# Computed Young's modulus and bulk modulus for crystals of two elements

Here we summarize HISS calculations in the unnamed plane-wave code of the Young's modulus and bulk modulus for 17 crystals of two elements.

```
crystal               Young's modulus (GPa)  bulk modulus (GPa)
Al2Ru (Cmcm)                         260.53              192.28
Ag3P (ReO3 type)                      33.13               46.30
Au3N (ReO3 type)                      86.70              115.18
Cd2Si (antifluorite)                  73.81               64.25
Al2Ru (Fddd)                         320.62              197.59
TaPd (R-3m)                          143.97              208.91
Pt3Re (I4/mmm)                       424.86              346.47
NbAu3 (P4/mmm)                       133.40              169.58
NiGe2 (fluorite)                     106.10              128.61
ScCu (CsCl type)                     123.53               89.71
Zn2Si (antifluorite)                 101.47               81.56
In2Rh (antifluorite)                  89.64              111.69
Na3P (ReO3 type)                      18.38               14.66
TaPd (P4/nmm)                        257.41              233.21
TaNb5 (F-43m)                        145.53              200.83
ScCo (CsCl type)                     249.87              137.88
Ta5Nb (R-3m)                         188.72              210.68
```

As a rule, the Young's modulus is higher where the bulk modulus is higher, with some exceptions. Compare TaPd (R-3m) and Al2Ru (Cmcm). The bulk modulus is higher for TaPd (R-3m) (208.91 GPa against 192.28 GPa), but the Young's modulus of TaPd (R-3m) is lower (143.97 GPa against 260.53 GPa), contrary to the trend. Comparing Ta5Nb with Al2Ru (Fddd) gives a further exception. The bulk modulus is higher for Ta5Nb (210.68 GPa against 197.59 GPa), but the Young's modulus of Ta5Nb is lower (188.72 GPa against 320.62 GPa). The Young's modulus is highest for Pt3Re, with 424.86 GPa, and lowest for Na3P, with 18.38 GPa. With almost equal bulk modulus (197.59 GPa for Al2Ru (Fddd), 200.83 GPa for TaNb5), these two still differ clearly in Young's modulus: 320.62 GPa against 145.53 GPa.